Crystals that contain sulfur: volume per atom and density

For this report, 8 crystals that contain sulfur were studied. Their volume per atom and density, as calculated with PET-OMat-S in UPET, are shown in the table.

| crystal | structure | volume per atom (Å³) | density (g/cm³) |
|---|---|---|---|
| Li3SbS3 | R-3 | 20.7 | 2.73 |
| Cd3PbS4 | Amm2 | 28.5 | 4.90 |
| NiS | wurtzite | 15.8 | 4.76 |
| ZnS | R3m | 20.2 | 4.00 |
| Sn2SeS | Fd-3m | 26.4 | 5.49 |
| TaAgS3 | Cmcm | 18.9 | 6.78 |
| Cd4SeS3 | P3m1 | 27.1 | 4.79 |
| MgS3 | Pmm2 | 19.0 | 2.63 |

No clear tendency links the volume per atom to the density in these results. Density follows directly from two quantities, the mean atomic mass and the volume per atom, as their ratio. For masses in u and volumes in Å³, the conversion to g/cm³ is a multiplication by 1.6605. Looking at the volume per atom, the two ends of the range are Cd3PbS4 with 28.5 Å³ and NiS with 15.8 Å³.